We ran PW91 calculations in GPAW for 9 crystals that contain vanadium, and the table shows the resulting net spin moments per atom. The geometries going into these calculations come from a prior relaxation with PBE. Keep in mind that the mean atomic mass comes from the chemical formula, not from the calculations.

```json
[
  {"crystal": "Li5V4O8", "structure": "F-43m", "net moment per atom (μB)": 0.52, "mean atomic mass (u)": 21.56},
  {"crystal": "CaV4Mn3O12", "structure": "Im-3", "net moment per atom (μB)": 0.95, "mean atomic mass (u)": 30.03},
  {"crystal": "BaV2PbSe6", "structure": "P-6m2", "net moment per atom (μB)": 0.17, "mean atomic mass (u)": 92.02},
  {"crystal": "VFeNiSi", "structure": "I-4m2", "net moment per atom (μB)": 0.00, "mean atomic mass (u)": 48.39},
  {"crystal": "VRuSi", "structure": "P-62m", "net moment per atom (μB)": 0.19, "mean atomic mass (u)": 60.03},
  {"crystal": "V4Mn3PbO12", "structure": "Im-3", "net moment per atom (μB)": 0.95, "mean atomic mass (u)": 38.39},
  {"crystal": "VSnO4", "structure": "I4_1md", "net moment per atom (μB)": 0.17, "mean atomic mass (u)": 38.94},
  {"crystal": "TiVCrN3", "structure": "P3m1", "net moment per atom (μB)": 0.39, "mean atomic mass (u)": 32.14},
  {"crystal": "V3InO6", "structure": "R3", "net moment per atom (μB)": 0.20, "mean atomic mass (u)": 36.36}
]
```

Looking at net spin moment per atom and mean atomic mass side by side, most crystals with a larger net spin moment per atom show a lower mean atomic mass. An example that goes the other way: the net spin moment per atom of V4Mn3PbO12 (0.95 μB) is larger than that of TiVCrN3 (0.39 μB), and still V4Mn3PbO12 has a higher mean atomic mass, 38.39 u compared with 32.14 u. The 5 crystals that contain oxygen have a mean net spin moment per atom of 0.56 μB. The others average 0.19 μB. Keep in mind that these results say nothing about whether each crystal can be made. Some are known only from calculations.